Calculation record: density and volume per atom of crystals that contain titanium

Calculations with r2SCAN+rVV10 in the unnamed plane-wave code gave the density and volume per atom of 12 crystals that contain titanium, which the table reports. The mean atomic mass follows from the chemical formula and is not a result of the calculations.

| crystal | structure | density (g/cm³) | mean atomic mass (u) | volume per atom (Å³) |
|---|---|---|---|---|
| ZrTiSnSe6 | Cm | 5.4 | 81 | 25.01 |
| Hf3TiS8 | P-3m1 | 5.4 | 70 | 21.63 |
| Ti3W2MoSe12 | P-62m | 6.7 | 86 | 21.42 |
| Ti2AlMo | Heusler | 5.8 | 55 | 15.78 |
| Ti2Co2SbAs | P-4m2 | 7.4 | 68 | 15.44 |
| Ti3Ni2Mo | P4/mmm | 7.0 | 59 | 14.04 |
| Ba2TiSnO6 | P4mm | 6.6 | 54 | 13.42 |
| Ti3NbMn4 | Pmmm | 7.2 | 57 | 13.20 |
| Ti3SiC2 | P6_3/mmc | 4.5 | 33 | 11.94 |
| Hf2TiC3 | I4/mmm | 10.4 | 73 | 11.71 |
| ScTi2BiO6 | R3 | 6.3 | 45 | 11.70 |
| Ti2BC | P2_1/m | 4.7 | 30 | 10.47 |

The volume per atom ranges from 10.47 Å³ for Ti2BC to 25.01 Å³ for ZrTiSnSe6. Ordering the crystals by mean atomic mass shows that the volume per atom is generally larger where the mean atomic mass is higher. Hf2TiC3 and Ti2AlMo depart from this tendency. The mean atomic mass of Hf2TiC3 is higher (73 u against 55 u), but its volume per atom is smaller (11.71 Å³ against 15.78 Å³). A mean volume per atom of 11.37 Å³ is found for the 3 crystals that contain carbon, compared with 16.85 Å³ for the rest.